**Computed effective hole mass, effective electron mass and minimum direct gap for crystals of three elements**

This table gives calculated effective hole mass, effective electron mass and minimum direct gap for 10 crystals of three elements. The calculations used PBE and were run in PySCF. All structures had been relaxed with r2SCAN before these calculations. Unlike the other columns, the mean atomic mass needs no calculation. The formula gives it.

```
crystal          structure  hole mass (mₑ)  electron mass (mₑ)  minimum direct gap (eV)  mean atomic mass (u)
CsGeBr3   cubic perovskite            0.07                0.13                      0.7                    89
CsPbBr3   cubic perovskite            0.17                0.22                      1.8                   116
Au3AsS3                R3m            1.35                0.24                      0.7                   109
Pb3SeS2             I4/mmm            0.13                0.14                      0.4                   127
CsLi3S2              P-3m1            2.54                0.42                      2.9                    36
CsSnBr3   cubic perovskite            0.06                0.13                      0.6                    98
HfSi7C8                 Pm            1.27                0.42                      1.8                    29
Al3As2P               P3m1            0.28                0.35                      2.2                    44
AlGa2Sb3              P3m1            0.06                0.02                      0.3                    89
AlGa2As3              P3m1            0.12                0.05                      0.8                    65
```

As a rule, a larger effective electron mass comes with a larger minimum direct gap here, with some exceptions. Compare Pb3SeS2 and AlGa2As3. The effective electron mass is 0.14 mₑ for Pb3SeS2 and 0.05 mₑ for AlGa2As3, so Pb3SeS2 has the larger effective electron mass. Still, its minimum direct gap of 0.4 eV is smaller than the 0.8 eV of AlGa2As3.